# The band gaps of crystals that contain tin

We calculated the band gaps for 18 crystals that contain tin with r2SCAN in VASP, and the results are listed below. A different method, PBE, was used earlier to relax the crystal structures. The mean atomic mass is worked out from the formula, not from the calculations.

```
crystal       structure  band gap (eV)  mean atomic mass (u)
HfSi2SnO8            C2            4.0                 40.11
Sn4SeS3           Pm-3m            0.0                 81.25
Ba3Ti2SnO9         Pmm2            2.4                 51.36
BaSrZrSnO6         Pmm2            2.9                 53.09
NiCuAuSn         Pmn2_1            0.0                109.48
Ge4SnSe5         I4/mmm            0.0                 80.41
Zn3Ag3Sn2          Pmm2            0.0                 94.65
SnPbTeS              Cm            0.5                121.39
Sr2ZrSnO6        P4/mbm            3.3                 48.12
YMn6Ge2Sn4       P6/mmm            0.0                 79.89
Cs2SnI3Cl3         Fmm2            1.1                 96.84
SiGe4SnN8            Pm            2.1                 39.24
Si5Ge6Sn             Cm            0.6                 57.91
Na2InSn        P6_3/mmc            0.0                 69.88
MoSn3TeS7           R3m            0.0                 67.01
Ni3PtSn4            R3m            0.0                105.75
Si5Sn3             C2/c            0.7                 62.07
Zn4SiGeSn2N8         P1            1.5                 44.48
```

The 4 crystals that contain oxygen have a mean band gap of 3.1 eV. For the others, the mean is 0.5 eV. There is a tendency here: a higher mean atomic mass usually goes along with a smaller band gap. Cs2SnI3Cl3 and MoSn3TeS7 go against this. With 96.84 u, Cs2SnI3Cl3 has the higher mean atomic mass (for MoSn3TeS7 it is 67.01 u), but the band gap of Cs2SnI3Cl3, 1.1 eV, is larger than that of MoSn3TeS7, 0.0 eV.

One caution: these calculations can't show whether every crystal here can be made. Some are only known on paper.